Computed band gap and mean nearest-neighbour distance across crystals of three elements

In this experiment the band gap and mean nearest-neighbour distance of 7 crystals of three elements were computed with PBE, and SIESTA 5.4.2 was used for all runs. The table collects the results.

| crystal | structure | band gap (eV) | mean nearest-neighbour distance (Å) |
|---|---|---|---|
| Li2CO3 | C2/m | 4.42 | 1.5719 |
| Hf3SiO8 | Cmmm | 2.62 | 1.9404 |
| ZrHf5N8 | I-4 | 1.69 | 2.0615 |
| ZnCr2O4 | I4_1/amd | 1.36 | 1.9918 |
| ZrTiSe4 | P2_1/m | 0.33 | 2.6457 |
| Ni2CuSn | P-6m2 | 0.00 | 2.4359 |
| Ag2BiSb | P-6m2 | 0.00 | 2.8843 |

If only the 3 crystals that contain oxygen are taken, the mean band gap is 2.80 eV. For the crystals that remain it is 0.51 eV. As a rule, where the band gap is larger, the mean nearest-neighbour distance is smaller. The band gap of ZrHf5N8 is larger than that of ZnCr2O4, 1.69 eV compared with 1.36 eV, and still its mean nearest-neighbour distance is larger: 2.0615 Å for ZrHf5N8, 1.9918 Å for ZnCr2O4.